**Crystals that contain nickel compared by bulk modulus, Debye temperature, Poisson's ratio and volume per atom**

I calculated the bulk modulus, Debye temperature, Poisson's ratio and volume per atom for 15 crystals that contain nickel with MACE-MPA-0, using MACE, and put the results in the table below.

| crystal | structure | bulk modulus (GPa) | elastic Debye temperature (K) | Poisson's ratio | volume per atom (Å³) |
|---|---|---|---|---|---|
| Fe2CoNi2 | I4mm | 166.41 | 409 | 0.33 | 11.351 |
| NiCu2Ag3Sn2 | Pmm2 | 84.69 | 209 | 0.37 | 16.758 |
| FeCo2Ni | Pmm2 | 175.77 | 427 | 0.32 | 11.198 |
| AlTlNi2 | P4/mmm | 127.04 | 277 | 0.36 | 14.503 |
| TiNiGe | half-Heusler | 138.90 | 427 | 0.29 | 15.152 |
| FeNiCuPd | Pmm2 | 168.89 | 394 | 0.32 | 12.786 |
| Co3Ni3N2 | P321 | 183.42 | 442 | 0.34 | 9.454 |
| NiCu2Sn | Pm | 125.63 | 305 | 0.34 | 13.837 |
| Co3Ni4Cu | P3m1 | 190.85 | 459 | 0.31 | 11.058 |
| Ni6Pd2Si7Ge | Pm | 154.08 | 447 | 0.31 | 12.957 |
| CoNi5Pd2Si8 | Pm | 160.39 | 469 | 0.31 | 12.681 |
| Co5Ni2Si2Ge2 | P3m1 | 181.15 | 406 | 0.35 | 11.838 |
| FeNiPdPt | Pmm2 | 200.17 | 361 | 0.31 | 13.768 |
| CoNiRuSi6 | P3m1 | 167.74 | 358 | 0.41 | 13.817 |
| Fe2CoNi2 | Imm2 | 173.90 | 444 | 0.31 | 11.349 |

At the top end for bulk modulus is FeNiPdPt with 200.17 GPa. At the bottom is NiCu2Ag3Sn2 with 84.69 GPa. Going up in bulk modulus, the volume per atom mostly goes down: a higher bulk modulus tends to come with a smaller volume per atom.

A case that breaks the pattern is FeNiPdPt. Its bulk modulus is higher than that of Fe2CoNi2 (I4mm) (200.17 GPa vs. 166.41 GPa), and still its volume per atom is larger, 13.768 Å³ against 11.351 Å³ for Fe2CoNi2 (I4mm). The mean bulk modulus is 174.95 GPa among the 8 crystals that contain cobalt and 142.77 GPa among the remaining ones.